Films that contain nitrogen, with surface energy and mean nearest-neighbour distance

For each of 9 films that contain nitrogen, surface energy and mean nearest-neighbour distance are given. These were obtained with MACE-MPA-0, run in MACE 0.3.16.

| crystal | crystal structure | film | surface energy (J/m²) | mean nearest-neighbour distance (Å) |
|---|---|---|---|---|
| Ti3CN2(100) | P2_1/m | 15.7 Å | 3.01 | 2.050 |
| Ti3NbCN3(11-20) | R3m | 4.5 Å | 2.77 | 2.060 |
| Zr2TiN3(10-10) | P-3m1 | 10.9 Å | 2.44 | 2.130 |
| WN(11-20) | WC type | 14.4 Å | 2.24 | 2.126 |
| AlN(10-10) | wurtzite | 16.3 Å | 2.01 | 1.873 |
| ScInN2(010) | C2/m | 4.9 Å | 2.00 | 2.156 |
| NbVN2(100) | Imm2 | 7.1 Å | 1.86 | 2.049 |
| HfN(001) | rock salt | 8.9 Å | 1.36 | 2.199 |
| Ga2PN(11-20) | P3m1 | 3.5 Å | 0.32 | 1.963 |

Ti3CN2(100) has the highest surface energy in the table, at 3.01 J/m². Ga2PN(11-20) has the lowest, at 0.32 J/m². No consistent trend links the mean nearest-neighbour distance to the surface energy across these crystals. A mean surface energy of 2.74 J/m² is found for the 3 crystals that contain titanium, against 1.63 J/m² for the rest.